Below, the maximum shift of a host atom, outward shift of the neighbours and maximum gap near the Fermi level are listed for 12 point defects in crystals that contain aluminium. These values were obtained from calculations with r2SCAN in VASP.

```
crystal      crystal structure                                              defect  max. shift of a host atom (Å)  mean outward shift of neighbours (Å)  max. gap near the Fermi level (eV)
Al6As3PN2                 P31m                   P-on-N antisite, cell of 36 atoms                            0.3                                 0.326                                0.39
GaAlAs2                     Cm          As vacancy (site 2 of 6), cell of 35 atoms                            0.3                                -0.217                                0.45
Al2AsP                   P-4m2                        As vacancy, cell of 31 atoms                            0.3                                -0.243                                0.45
Al3As2P                  I-4m2                 Al-on-As antisite, cell of 30 atoms                            0.1                                 0.102                                0.47
Al6GaSb2As5                R3m   As-on-Sb antisite (site 2 of 2), cell of 42 atoms                            0.2                                -0.149                                0.60
AlIn2N3                   P3m1           N vacancy (site 4 of 6), cell of 35 atoms                            0.2                                 0.200                                0.71
Sc3AlGaN5                 I4mm                 Sc-on-Al antisite, cell of 50 atoms                            0.1                                 0.092                                0.73
Al3In2As5                  R3m          As vacancy (site 4 of 5), cell of 29 atoms                            0.5                                -0.259                                0.75
AlInAs2                    R3m                        In vacancy, cell of 27 atoms                            0.4                                -0.272                                0.78
Al3Ga2Sb5                 Imm2  Al-on-Sb antisite (next to 4 Al), cell of 30 atoms                            0.1                                -0.095                                0.85
AlBN2                      R3m                  B-on-Al antisite, cell of 28 atoms                            0.2                                -0.185                                3.88
Al2O3                      R-3          Al vacancy (site 2 of 3), cell of 39 atoms                            0.3                                 0.112                                6.42
```

Of all crystals listed, the Al vacancy in Al2O3 has the largest maximum gap near the Fermi level, at 6.42 eV, and the P-on-N antisite in Al6As3PN2 the smallest, at 0.39 eV. No clear tendency is found when the maximum gap near the Fermi level is compared with the outward shift of the neighbours in this set. Averaged over the 7 crystals that contain arsenic, the maximum gap near the Fermi level comes to 0.56 eV. The other crystals give a mean of 2.52 eV.